Work function, band gap and surface energy of films that contain aluminium

We ran PBE calculations in Quantum ESPRESSO 7.5 for 10 films that contain aluminium. The table shows the resulting work function, band gap and surface energy.

```
crystal,crystal structure,film,work function (eV),band gap (eV),surface energy (J/m²)
AlCu(10-11),R-3m,4.8 Å,4.4,0.0,1.0
AlIn2SbP2(100),I4mm,7.4 Å,4.9,0.0,0.3
AlGaCoRu(110),P4mm,6.3 Å,4.8,0.0,1.9
Sc5AlN6(100),C2/m,4.7 Å,3.2,0.0,2.9
TiTaAlC(11-20),P-3m1,7.7 Å,3.5,0.0,2.6
NbAl2Ni(100),I-4m2,7.6 Å,4.0,0.0,1.8
AlAg(11-20),WC type,10.4 Å,4.1,0.0,0.8
TiAl3Ni2(10-10),P-3m1,7.2 Å,4.2,0.0,1.3
Al2Pt(110),antifluorite,8.4 Å,4.5,0.0,1.3
AlB2SbP2(11-20),P3m1,5.4 Å,4.8,0.0,0.8
```

On the whole, the work function is smaller in crystals whose surface energy is higher. AlGaCoRu(110) breaks the pattern when set beside AlAg(11-20). Its surface energy is higher (1.9 J/m² against 0.8 J/m²). Its work function, however, is larger (4.8 eV against 4.1 eV).